This table holds calculated mean nearest-neighbour distance, Young's modulus, bulk modulus and formation energy for 15 crystals of space group P2/m. The calculations used PET-MAD-S 1.6 as implemented in UPET 0.3.1.

| crystal | mean nearest-neighbour distance (Å) | Young's modulus (GPa) | bulk modulus (GPa) | formation energy (eV/atom) |
|---|---|---|---|---|
| ZrHfRu2N4 | 2.191 | 389 | 283.04 | -0.9096 |
| ZrHfMo2N4 | 2.221 | 421 | 275.85 | -1.0700 |
| Zr2TiMoN4 | 2.186 | 326 | 247.60 | -1.5214 |
| TaW3 | 2.763 | 270 | 211.30 | -0.0569 |
| ZrHf2N2 | 2.276 | 254 | 174.02 | -1.5745 |
| Li3AgB4C4 | 1.873 | 170 | 149.23 | -0.2635 |
| TaNb5 | 2.848 | 43 | 109.86 | -0.0029 |
| Sc2InBN4 | 1.760 | 149 | 107.34 | -1.0442 |
| SrLuAl4Ge4 | 2.622 | 94 | 66.47 | -0.4486 |
| KSc2AgS4 | 2.670 | 56 | 56.64 | -1.7109 |
| Pb2SeS | 3.021 | 64 | 51.78 | -0.6910 |
| KSc2AgSe4 | 2.790 | 52 | 47.77 | -1.5335 |
| NaLiSn4As4 | 2.736 | 49 | 37.47 | -0.2826 |
| KSc2AgTe4 | 2.990 | 35 | 36.42 | -1.1638 |
| MgAlSe2I | 2.602 | 50 | 33.74 | -0.8847 |

ZrHfMo2N4 has the highest Young's modulus in the table (421 GPa), and KSc2AgTe4 has the lowest Young's modulus (35 GPa). Where the Young's modulus is higher, the bulk modulus is usually higher too. Pb2SeS runs against this: its Young's modulus is higher than that of TaNb5 (64 GPa against 43 GPa), yet its bulk modulus is lower (51.78 GPa against 109.86 GPa).